Table of minimum direct gaps for a set of crystals that contain carbon

This report covers 6 crystals that contain carbon. Their minimum direct gaps were obtained from PW91 calculations carried out in FLEUR MaX-R8.1 and are given in the following table. Structural relaxation had been carried out in advance with PBEsol, and the resulting geometries were used as given. The column for mean atomic mass requires no calculation, since it is determined by the formula.

| crystal | structure | mean atomic mass (u) | minimum direct gap (eV) |
|---|---|---|---|
| Be2C | antifluorite | 10.01 | 4.182 |
| CO2 | P3_121 | 14.67 | 6.437 |
| SiC | P6_3mc | 20.05 | 3.383 |
| Si4SnC5 | I-4 | 29.11 | 2.183 |
| TiC | zinc blende | 29.94 | 0.423 |
| HfC | zinc blende | 95.25 | 0.265 |

A larger minimum direct gap is, for the most part, accompanied by a lower mean atomic mass. This does not hold for CO2 and Be2C. The minimum direct gap is 6.437 eV for CO2 and 4.182 eV for Be2C, while the mean atomic mass is 14.67 u and 10.01 u, so the mean atomic mass of CO2 is higher.